Here we look at 19 films that contain sulfur. For each one, the table gives the mean nearest-neighbour distance, work function and surface energy as calculated with PBEsol using the unnamed plane-wave code.

```
crystal,crystal structure,film,mean nearest-neighbour distance (Å),work function (eV),surface energy (J/m²)
Sc3S2(11-20),R-3m,5.3 Å,2.47,3.105,1.24
V5S4(110),I4/m,6.3 Å,2.33,3.668,1.11
Ti2CS(11-20),P6_3/mmc,4.7 Å,2.15,3.889,2.52
Ta2CS(11-20),R-3m,4.9 Å,2.22,3.986,2.17
PdSnS(010),Pca2_1,12.2 Å,2.44,4.144,1.06
MgNb2S4(001),Pnnm,8.4 Å,2.42,4.159,1.72
NbS(10-10),NiAs type,11.3 Å,2.43,4.188,1.08
InS(010),Pnnm,21.4 Å,2.54,4.377,0.78
Hf3As2S3(10-10),P-62m,12.3 Å,2.47,4.379,1.53
PdSeS(010),Pca2_1,17.6 Å,2.27,4.398,0.58
Sn4S5(001),I4/m,8.3 Å,2.66,4.627,0.29
ReTeS(001),F-43m,10.0 Å,2.45,4.675,0.65
Pd4S(001),P-42_1c,8.3 Å,2.28,4.821,1.57
CuAsS(001),Pnma,10.7 Å,2.21,4.873,1.07
TlNi2S2(101),I4/mmm,10.7 Å,2.32,4.873,0.50
Cd2SeS(100),P4/nmm,6.0 Å,2.65,4.933,0.74
Cu2GeSe2S(100),Imm2,11.7 Å,2.28,5.177,0.41
Cu2GeS3(100),Imm2,5.6 Å,2.21,5.224,0.48
Sc2SeS2(100),I-4m2,9.4 Å,2.48,5.352,0.77
```

Next, compare surface energy and work function. In this table, a higher surface energy usually goes along with a smaller work function. Looking closely, Sc2SeS2(100) and Sn4S5(001) do not fit the pattern. The surface energy is 0.77 J/m² for Sc2SeS2(100) and 0.29 J/m² for Sn4S5(001), while the work function is 5.352 eV for Sc2SeS2(100) and 4.627 eV for Sn4S5(001), so the work function of Sc2SeS2(100) is larger. Look at InS(010) next to Sc2SeS2(100). Both have about the same surface energy (0.78 J/m² against 0.77 J/m²), but the work function is 4.377 eV for InS(010) and 5.352 eV for Sc2SeS2(100). The 3 crystals that contain copper have a mean work function of 5.091 eV. For the others, the mean is 4.348 eV. Looking down the column, Sc2SeS2(100) has the largest work function in the table (5.352 eV), while Sc3S2(11-20) has the smallest (3.105 eV).